# Calculated distance to the site's neighbours, change in volume per atom and maximum gap near the Fermi level for a set of point defects in crystals that contain chlorine

The table below collects the distance to the site's neighbours, change in volume per atom and maximum gap near the Fermi level of 14 point defects in crystals that contain chlorine, all of which were calculated at the PBE+D3(BJ) level with VASP 6.6.1.

```
crystal         crystal structure                                                               defect  mean distance to neighbours (Å)  change in volume (%)  max. gap near the Fermi level (eV)
SrSnNCl                       R3m                                                               25% Tl                           2.8921                -1.768                               0.255
ZrPCl                        P3m1  S-doped, +0.8% biaxial strain in the (0001) plane, cell of 27 atoms                           2.5833                -1.397                               1.403
WMoP2Cl2                     P3m1                                            O-doped, cell of 24 atoms                           2.0441                -1.201                               0.332
Ti2BrN2Cl                     R3m                                            S-doped, cell of 24 atoms                           2.6841                -1.010                               0.631
Rb3KSe2Br6Cl6                 R3m                                           Pt-doped, cell of 36 atoms                           2.4189                -0.933                               1.662
Bi2BrClO2                    Imma                                           Cd-doped, cell of 24 atoms                           2.3969                -0.549                               2.528
NiCl2                        R-3m                   7.14% Se, −4.5% biaxial strain in the (0001) plane                           2.3598                -0.496                               0.425
ZrHfCl8                        P2                                            S-doped, cell of 30 atoms                           2.5864                -0.297                               2.354
ScCl3                         R-3                                                             12.5% Zr                           2.5246                 0.026                               3.363
Al2Cu2Bi2S3Cl8             P6_3/m                                           Pb-doped, cell of 34 atoms                           2.9078                 0.425                               0.980
SiPCl                          Cc                                           Br-doped, cell of 30 atoms                           2.2415                 0.820                               0.666
Cu2BrCl                    P4_2cm                                           Ag-doped, cell of 32 atoms                           2.4766                 1.355                               1.984
MgZnCl4                      C2/m                                                               25% Ga                           2.5928                 1.794                               2.426
ZrCl4                        P2/c                                            I-doped, cell of 30 atoms                           2.9250                 2.735                               2.851
```

O-doped WMoP2Cl2 has the smallest distance to the site's neighbours in the table, 2.0441 Å, whereas that of I-doped ZrCl4, 2.9250 Å, is the largest. The distances to the site's neighbours do not follow the maximum gaps near the Fermi level in any recognisable way across these crystals. Those 3 crystals in the table that contain phosphorus show a mean distance to the site's neighbours of 2.2896 Å, the rest one of 2.6150 Å.